Computed formation energies across crystals that contain tungsten

Below are 7 crystals that contain tungsten with their formation energies, as calculated using Quantum ESPRESSO 7.5 with PBE. The mean atomic mass is not a calculated result. It follows directly from the formula.

| crystal | structure | formation energy (eV/atom) | mean atomic mass (u) |
|---|---|---|---|
| ZrWO4 | Pc | -2.45 | 57 |
| ZrWS4 | P1 | -0.66 | 67 |
| NbCr2WN2 | P4/nmm | -0.46 | 68 |
| W3Mo2Si10 | Fmmm | -0.40 | 68 |
| W4Si7Ge | Pm | -0.27 | 84 |
| HfW5CN5 | P3m1 | -0.34 | 98 |
| NbW4 | I4/mmm | -0.05 | 166 |

At the top of the formation energy range sits NbW4 with -0.05 eV/atom. At the bottom is ZrWO4 with -2.45 eV/atom. Mean atomic mass and formation energy tend to rise together here, with some exceptions. Against the tendency, HfW5CN5 shows a higher mean atomic mass than W4Si7Ge (98 u vs. 84 u), while its formation energy is lower (-0.34 eV/atom vs. -0.27 eV/atom).